# Calculated formation energy and band gap of crystals of space group P-1 that contain fluorine

The 7 crystals of space group P-1 that contain fluorine in the table below are compared by their formation energy and band gap, which were computed with the unnamed code at the HSE06+D3(BJ) level.

| crystal | formation energy (eV/atom) | band gap (eV) |
|---|---|---|
| SnAs2H22C16Br6F2 | -0.2787 | 3.06 |
| PH2C8OF3 | -0.3712 | 2.15 |
| PTeH2C8F3 | -0.2026 | 1.60 |
| PH2C8SF3 | -0.2952 | 2.14 |
| HgH4C3NF2 | -0.4693 | 3.96 |
| C4S3F4 | -0.5004 | 3.58 |
| PH2SeC8F3 | -0.2451 | 2.01 |

The two ends of the range of formation energy are PTeH2C8F3, with the highest formation energy of -0.2026 eV/atom, and C4S3F4, with the lowest formation energy of -0.5004 eV/atom. There is a tendency in the table for a larger band gap to go together with a lower formation energy, even if not every crystal fits it. One exception can be seen when comparing SnAs2H22C16Br6F2 with PH2C8OF3. Although SnAs2H22C16Br6F2 has the larger band gap (3.06 eV against 2.15 eV), its formation energy of -0.2787 eV/atom is higher than that of PH2C8OF3, which is -0.3712 eV/atom. A mean formation energy of -0.2785 eV/atom is found for the 4 crystals that contain phosphorus, against -0.4161 eV/atom for all the others. This type of calculation does not reveal whether each of these crystals can be made, and some of them have only been proposed on paper.